## Calculated minimum direct gaps of crystals of space group P3m1

The table lists the minimum direct gaps of 8 crystals of space group P3m1, calculated with HSE06@PBE in GPAW. Geometries come from an earlier relaxation with PBEsol. The mean atomic mass requires no calculation beyond the formula.

```
crystal     minimum direct gap (eV)  mean atomic mass (u)
AlIn3P4                        1.86                    62
Zn2HgTe3                       1.10                   119
CsRbHfF6                       9.63                    57
Zn5HgTe5Se                     0.80                   104
MgBeO2                         6.29                    16
Zn2SnS3                        1.59                    58
ZrHgCO                         2.84                    80
Cd6Se5S                        1.47                    92
```

In most cases, the minimum direct gap is smaller where the mean atomic mass is higher. ZrHgCO runs against this: its mean atomic mass is higher than that of Zn2SnS3 (80 u against 58 u), yet its minimum direct gap is larger (2.84 eV against 1.59 eV). Of the listed crystals, 3 contain zinc. Their mean minimum direct gap is 1.16 eV, against 4.42 eV for the remainder. Although CsRbHfF6 and Zn2SnS3 are close in mean atomic mass (57 u and 58 u), the minimum direct gap of CsRbHfF6 is 9.63 eV and that of Zn2SnS3 is 1.59 eV. The largest minimum direct gap belongs to CsRbHfF6, at 9.63 eV. The smallest minimum direct gap belongs to Zn5HgTe5Se, at 0.80 eV.